Calculated values of the volume per atom, shear modulus and elastic constant C44 for 10 crystals that contain nickel are summarized below. The calculations used MACE-MPA-0 as implemented in MACE.

| crystal | structure | volume per atom (Å³) | shear modulus (GPa) | C44 (GPa) |
|---|---|---|---|---|
| GdY3Ni4Sb4 | P-43m | 21.7 | 55.0 | 49 |
| NiAuPdSn | P3m1 | 19.0 | 15.6 | 20 |
| ScNiP | half-Heusler | 15.0 | 67.7 | 76 |
| NiPdSi4 | P4/mmm | 15.0 | 22.4 | 15 |
| CoNi2Ru2Si10 | R3m | 14.0 | 25.1 | 33 |
| TiNi | CsCl type | 13.7 | 21.3 | 46 |
| Al3NiRhIr | P3m1 | 13.3 | 70.0 | 58 |
| CoNiPtRu | P4mm | 12.9 | 108.4 | 130 |
| NiIr3Si4 | R3 | 12.9 | 82.3 | 71 |
| MnZn2Al2Ni3 | P4/mmm | 12.4 | 43.9 | 111 |

As a rule, though not without exceptions, the crystals with the higher elastic constants C44 also show the higher shear moduli. Compared with Al3NiRhIr, MnZn2Al2Ni3 has a higher elastic constant C44 (111 GPa versus 58 GPa) but a shear modulus that is lower (43.9 GPa versus 70.0 GPa), contrary to the general tendency. Among these crystals, CoNiPtRu has the highest elastic constant C44, 130 GPa, and NiPdSi4 the lowest, 15 GPa.